Computed density, volume per atom, longitudinal speed of sound and bulk modulus for crystals of three elements

The table brings together 20 crystals of three elements and their density, volume per atom, longitudinal speed of sound and bulk modulus, every figure the result of a calculation with PET-OMat-S, run in UPET.

\begin{tabular}{lrrrrr}
\hline
crystal & structure & density (g/cm³) & volume per atom (Å³) & longitudinal speed of sound (km/s) & bulk modulus (GPa) \\
\hline
Sm2TeS2 & P-3m1 & 5.8 & 28.22 & 3.9 & 58.5 \\
Sn3Se2S & Immm & 5.6 & 26.85 & 3.8 & 50.0 \\
Y3TlC & Pm-3m & 6.7 & 23.81 & 4.9 & 75.7 \\
Al5As4P & Imm2 & 3.4 & 22.98 & 6.1 & 70.2 \\
Zr5AuSn3 & P6\_3/mcm & 8.5 & 22.02 & 4.7 & 107.2 \\
NaLiGa8 & C2/m & 4.9 & 20.11 & 3.4 & 39.3 \\
Sr2MnO3 & C2/c & 4.7 & 16.49 & 4.9 & 67.8 \\
Al3Ga3Fe2 & P2/m & 5.3 & 15.88 & 6.3 & 110.3 \\
VPdPt & Fddd & 13.4 & 14.56 & 4.9 & 207.4 \\
WSiGe & Cmcm & 10.8 & 14.52 & 5.8 & 188.4 \\
Co2NiPt5 & I4/mmm & 17.0 & 14.06 & 4.4 & 203.7 \\
TiTaC & R3m & 9.8 & 13.64 & 4.9 & 172.8 \\
Fe2CoPt2 & I4mm & 14.0 & 13.26 & 4.4 & 190.6 \\
Ta5NbB4 & P4/m & 13.6 & 12.75 & 5.9 & 257.4 \\
ScInN2 & P2/m & 6.3 & 12.29 & 7.0 & 177.7 \\
TaNbO4 & P-42\_1m & 7.7 & 12.12 & 6.5 & 229.8 \\
Zr3HfN4 & Cmmm & 8.8 & 12.02 & 6.9 & 239.5 \\
MnFe2Ni3 & Pmma & 8.4 & 11.33 & 4.9 & 108.7 \\
ZrVN2 & Imm2 & 6.7 & 10.59 & 8.2 & 242.0 \\
TiCrC2 & P4/mmm & 5.5 & 9.39 & 8.7 & 217.8 \\
\hline
\end{tabular}

As a loose trend, the volume per atom is smaller in those crystals whose bulk modulus is higher. One pair that breaks the pattern is VPdPt and MnFe2Ni3. Although VPdPt has a higher bulk modulus (207.4 GPa, compared with 108.7 GPa for MnFe2Ni3), its volume per atom is larger (14.56 Å³, compared with 11.33 Å³).

Another pair that goes against the trend is Ta5NbB4 and TiCrC2. Although Ta5NbB4 has a higher bulk modulus (257.4 GPa, against 217.8 GPa for TiCrC2), its volume per atom is larger: 12.75 Å³ as opposed to 9.39 Å³. With a bulk modulus of 107.2 GPa, Zr5AuSn3 nearly matches MnFe2Ni3 at 108.7 GPa, yet the two part company on volume per atom, with 22.02 Å³ and 11.33 Å³. The 3 crystals that contain tantalum have a mean bulk modulus of 220.0 GPa, against 138.5 GPa for the rest. Of all the crystals here, Ta5NbB4 has the highest bulk modulus, at 257.4 GPa, and NaLiGa8 the lowest bulk modulus, at 39.3 GPa.